This page collects calculated volume per atom, lattice parameter c and formation energy for 10 crystals of space group Pmc2_1 that contain silicon. The calculations were carried out in CP2K at the PBEsol level.

\begin{tabular}{lrrr}
\hline
crystal & volume per atom (Å³) & c (Å) & formation energy (eV/atom) \\
\hline
CoNiSi2 & 11.67 & 5.180 & -0.565 \\
NiPdSi2 & 13.30 & 5.361 & -0.571 \\
NiPtSi2 & 13.41 & 5.365 & -0.652 \\
PdIrSi2 & 14.41 & 5.443 & -0.681 \\
Pd2SiGe & 15.51 & 5.659 & -0.531 \\
Pt2SiGe & 15.78 & 5.675 & -0.581 \\
ZrTa3Si2 & 16.61 & 6.239 & -0.638 \\
Pd4SiGe & 14.64 & 6.333 & -0.626 \\
Pt4SiGe & 15.08 & 6.570 & -0.457 \\
ZrHfMo2Si2 & 16.41 & 6.926 & -0.779 \\
\hline
\end{tabular}

For Pt4SiGe, a formation energy of −0.457 eV/atom is calculated, which is the highest in the table. The lowest formation energy is that of ZrHfMo2Si2, −0.779 eV/atom. The volume per atom cannot be told from the formation energy here, since no clear relation between the two is found. Averaged over the 4 crystals that contain germanium, the formation energy is −0.549 eV/atom. For the remaining crystals, the average is −0.648 eV/atom.